Take 12 titanium-doped crystals. Their substitution energy, change in volume per atom and distance to the site's neighbours, as listed below, were obtained from PET-OMat-S calculations in UPET 0.3.1.

| crystal | crystal structure | defect | substitution energy (eV) | change in volume (%) | mean distance to neighbours (Å) |
|---|---|---|---|---|---|
| LaGaO3 | Imma | Ti-doped, cell of 30 atoms | 2.98 | -1.5 | 2.0395 |
| ZrWN2 | P-6m2 | Ti-doped, cell of 32 atoms | -0.23 | -1.4 | 2.0475 |
| HfNbW2C3 | R3m | Ti-doped, cell of 28 atoms | -0.15 | -0.3 | 2.1477 |
| YSc4InN6 | Cm | Ti-doped, cell of 24 atoms | 0.81 | -1.4 | 2.2007 |
| KFeSe2 | C2/c | Ti-doped, cell of 32 atoms | -2.61 | 2.8 | 2.4134 |
| GaIn3P4 | Cm | Ti-doped, cell of 32 atoms | -0.38 | -1.0 | 2.4207 |
| Ta3B4 | Immm | Ti-doped, cell of 35 atoms | -1.04 | -0.4 | 2.4445 |
| Co3W | P6_3/mmc | Ti-doped, cell of 24 atoms | -0.90 | -0.1 | 2.5550 |
| MoGe2 | I4/mmm | Ti-doped, cell of 27 atoms | -0.68 | 0.5 | 2.7435 |
| Hf2Cu | I4/mmm | Ti-doped, cell of 27 atoms | 0.19 | -0.9 | 2.9748 |
| LuMnCoSi2 | I-4m2 | Ti-doped, cell of 25 atoms | 1.17 | -1.8 | 3.0288 |
| HfZn2 | cubic Laves | Ti-doped, cell of 24 atoms | 0.03 | -1.0 | 3.0534 |

- In the table, Ti-doped KFeSe2 has the largest change in volume per atom. That value is 2.8 %. At the other end sits Ti-doped LuMnCoSi2, with -1.8 %.
- The substitution energy and the change in volume per atom tend to go opposite ways. A higher substitution energy usually comes with a smaller change in volume per atom. There can be exceptions.
- Compare Ti-doped Hf2Cu with Ti-doped ZrWN2. The substitution energy is 0.19 eV for Ti-doped Hf2Cu and -0.23 eV for Ti-doped ZrWN2. The change in volume per atom is -0.9 % for Ti-doped Hf2Cu and -1.4 % for Ti-doped ZrWN2. So here the trend breaks, since the change in volume per atom of Ti-doped Hf2Cu is larger.

We treat the defects as neutral. Each energy assumes the atoms come from or go to the pure elements.